**Maximum shift of a host atom and maximum gap near the Fermi level of point defects in crystals that contain aluminium**

Calculations with r2SCAN in GPAW give the maximum shift of a host atom and maximum gap near the Fermi level of the 11 point defects in crystals that contain aluminium listed here.

| crystal | crystal structure | defect | max. shift of a host atom (Å) | max. gap near the Fermi level (eV) |
|---|---|---|---|---|
| Al3SbAs2 | P3m1 | Al vacancy (next to 4 As), cell of 23 atoms | 0.11 | 1.25 |
| GaAlAs2 | Cm | Al vacancy (site 1 of 3), cell of 23 atoms | 0.16 | 1.06 |
| Al8As5P3 | Pm | Al-on-As antisite (site 3 of 5), cell of 32 atoms | 0.13 | 0.26 |
| Al3Ga3SbAs5 | Cm | H interstitial, cell of 25 atoms | 0.42 | 0.72 |
| AlP | wurtzite | P-on-Al antisite, cell of 36 atoms | 0.06 | 0.78 |
| Al6As5P | Pm | Al interstitial, cell of 25 atoms | 0.21 | 0.27 |
| Al2GaInSe6 | R3 | H interstitial, cell of 31 atoms | 0.44 | 0.76 |
| Al2SbAs | R3m | Al vacancy (next to 3 As and 1 Sb), cell of 27 atoms | 0.37 | 1.28 |
| AlIn2SbP2 | Imm2 | In-on-Al antisite, cell of 30 atoms | 0.15 | 0.72 |
| Al3GaSbAs3 | R3m | As-on-Al antisite, cell of 32 atoms | 0.19 | 0.37 |
| Al2GaAs3 | P3m1 | Al vacancy (site 1 of 2), cell of 23 atoms | 0.12 | 1.17 |

Of the crystals in the table, the H interstitial in Al2GaInSe6 has the largest maximum shift of a host atom at 0.44 Å, and the P-on-Al antisite in AlP has the smallest, at 0.06 Å. No consistent pattern links the maximum gap near the Fermi level to the maximum shift of a host atom in these data.